# Table of Debye temperature, elastic constant C33, Poisson's ratio and Young's modulus for crystals of space group P-6m2

The table below lists the Debye temperature, elastic constant C33, Poisson's ratio and Young's modulus of 9 crystals of space group P-6m2, all calculated with SevenNet-l3i5 in SevenNet 0.13.0.

```
crystal	elastic Debye temperature (K)	C33 (GPa)	Poisson's ratio	Young's modulus (GPa)
AlCo6Mo	406.45	373.2	0.36	175.62
AlGaIn2O6	522.93	268.1	0.31	199.57
FeCo4Ni3	433.95	388.8	0.33	196.54
Mg14AgSb	223.18	52.0	0.40	25.71
NbAlMoC	427.95	243.9	0.32	169.63
TaNb2CN2	578.24	682.8	0.30	394.34
Ni5CuRu	378.97	307.8	0.35	166.82
Co3Cu5	309.13	333.4	0.39	104.23
Fe2BiP	240.20	175.6	0.37	81.03
```

As a rule of thumb for this table, the Young's modulus is higher in crystals whose Debye temperature is higher. Not every pair fits. NbAlMoC has a Debye temperature of 427.95 K and AlCo6Mo one of 406.45 K, so the Debye temperature of NbAlMoC is higher, but the Young's modulus of NbAlMoC is lower: 169.63 GPa, compared with 175.62 GPa for AlCo6Mo. Of the crystals in the table, TaNb2CN2 has the highest Debye temperature, at 578.24 K, and Mg14AgSb has the lowest Debye temperature, at 223.18 K.